# Outward shift of the neighbours and defect formation energy across titanium vacancies

The table below lists the outward shift of the neighbours and defect formation energy of 16 titanium vacancies, all calculated with PBE in VASP.

| crystal | crystal structure | defect | mean outward shift of neighbours (Å) | defect formation energy (eV) |
|---|---|---|---|---|
| ZrHfTi2O8 | Cmm2 | Ti vacancy (site 1 of 2), cell of 23 atoms | 0.165 | 14.77 |
| SrTiO3 | I4/mcm | Ti vacancy, cell of 29 atoms | 0.075 | 14.57 |
| Ti2BrN2Cl | – | Ti vacancy (site 2 of 2), sheet, cell of 23 atoms | 0.085 | 11.14 |
| Ti5SiN8 | I-4 | Ti vacancy (site 1 of 2), cell of 27 atoms | 0.135 | 10.39 |
| TiTaC2 | Pmm2 | Ti vacancy, cell of 31 atoms | 0.139 | 3.84 |
| TiN | I4/mmm | Ti vacancy, +3% biaxial strain in the (001) plane, cell of 31 atoms | 0.059 | 3.53 |
| TiWN | P3m1 | Ti vacancy, cell of 26 atoms | 0.015 | 3.16 |
| ZrTi3Si4 | Pm | Ti vacancy (site 2 of 3), cell of 31 atoms | -0.093 | 3.10 |
| TiNbCo4 | F-43m | Ti vacancy, cell of 23 atoms | -0.042 | 2.66 |
| ZrTiN2 | P4/mmm | Ti vacancy, cell of 31 atoms | 0.125 | 2.54 |
| ZrHfTi2N4 | I-4m2 | Ti vacancy (site 1 of 2), cell of 31 atoms | 0.095 | 2.40 |
| Ti3Se4 | P6_3/m | Ti vacancy, cell of 27 atoms | -0.014 | 2.40 |
| TiGa3N4 | Pm-3m | Ti vacancy, cell of 31 atoms | 0.159 | 2.19 |
| Ti | hcp | Ti vacancy, cell of 35 atoms | -0.014 | 2.09 |
| TiNbO4 | I-4m2 | Ti vacancy, cell of 29 atoms | 0.182 | 2.04 |
| TiTaNi4 | F-43m | Ti vacancy, cell of 23 atoms | -0.050 | 1.98 |

For these crystals, knowing the defect formation energy doesn't tell you much about the outward shift of the neighbours. Averaged over the 3 crystals that contain oxygen, the defect formation energy comes to 10.46 eV, compared with 3.96 eV for the remaining ones. The highest defect formation energy in the table belongs to the Ti vacancy in ZrHfTi2O8 (14.77 eV). The lowest belongs to the Ti vacancy in TiTaNi4 (1.98 eV). These are neutral defects, with energies given for exchange of atoms with the pure elements.